# Calculated volumes per atom of crystals of two elements

Listed here are the volumes per atom of 14 crystals of two elements, as obtained from PBE calculations run in VASP. The mean atomic mass column needs no calculation, since it follows from the formula alone.

```
crystal     structure  volume per atom (Å³)  mean atomic mass (u)
IrRu5           P-6m2                  13.9                   116
PdGe           P4/nmm                  16.1                    90
Hf2H     antifluorite                  16.4                   119
NaRu          WC type                  16.6                    62
CsH3           I4/mmm                  18.4                    34
MoBr3           Fm-3m                  21.0                    84
NaCl               P1                  23.4                    29
MoP3        ReO3 type                  25.9                    47
SiGe4            Cmmm                  26.4                    64
RbSi2       CdI2 type                  27.4                    47
Mg3S2            Pmmm                  29.1                    27
RbRe2          P6/mmm                  30.3                   153
Rb3H2            R-3c                  36.9                    52
Bi3Br2           R-3c                  39.4                   157
```

In this table, the volume per atom and the mean atomic mass show no clear relation. Two crystals of nearly equal volume per atom, Hf2H at 16.4 Å³ and NaRu at 16.6 Å³, have a clearly different mean atomic mass, namely 119 u and 62 u.